Computed lattice parameter a, Poisson's ratio and elastic constant C11 of crystals of the Cu3Au type

For 11 crystals of the Cu3Au type, the lattice parameter a, Poisson's ratio and elastic constant C11 were computed with r2SCAN in VASP. The table shows them.

```
crystal,a (Å),Poisson's ratio,C11 (GPa)
HfIr3,3.94,0.265,453.78
Pd3Ir,3.89,0.326,313.52
ScPd3,3.98,0.320,216.72
HfAl3,4.06,0.238,197.04
YNi3,3.83,0.311,184.30
Ti3Hg,4.12,0.310,181.50
ScGa3,4.08,0.276,146.52
Cd3Ni,4.13,0.359,113.27
NiHg3,4.22,0.454,99.58
YTl3,4.74,0.353,72.55
CaPb3,4.92,0.316,60.53
```

The lattice parameter a is largest for CaPb3 (4.92 Å) and smallest for YNi3 (3.83 Å). As a tendency, a larger lattice parameter a goes with a lower elastic constant C11. HfIr3 and YNi3 go against this. The lattice parameter a of HfIr3 is larger (3.94 Å against 3.83 Å), but its elastic constant C11 is higher (453.78 GPa against 184.30 GPa). HfIr3 and ScPd3 have nearly the same lattice parameter a (3.94 Å and 3.98 Å) but clearly different elastic constants C11 (453.78 GPa and 216.72 GPa).